We calculated the band gap, volume per atom and density of 9 crystals of space group Imm2 that contain sulfur. The method was PBEsol. The calculations ran in GPAW.

```
crystal     band gap (eV)  volume per atom (Å³)  density (g/cm³)
Na3LiZn2S4          1.476                19.419              2.9
Sc2GeSeS3           0.172                20.584              3.9
Cs4SnTeS3           1.822                39.996              4.0
Zn5TeSeS3           1.113                21.375              4.9
Ti2SeS              0.000                15.437              5.6
Zn2HgS3             0.943                21.091              5.6
In2GeTe2S2          0.000                25.094              5.9
Nb2P2SeS            0.000                16.410              6.1
WSnTe2S2            0.000                27.413              6.3
```

Crystals with a higher density mostly have a smaller band gap. An exception is Zn5TeSeS3. Its density of 4.9 g/cm³ is higher than the 3.9 g/cm³ of Sc2GeSeS3. Its band gap of 1.113 eV is larger than the 0.172 eV of Sc2GeSeS3. The highest density in the table belongs to WSnTe2S2, at 6.3 g/cm³. The lowest belongs to Na3LiZn2S4, at 2.9 g/cm³.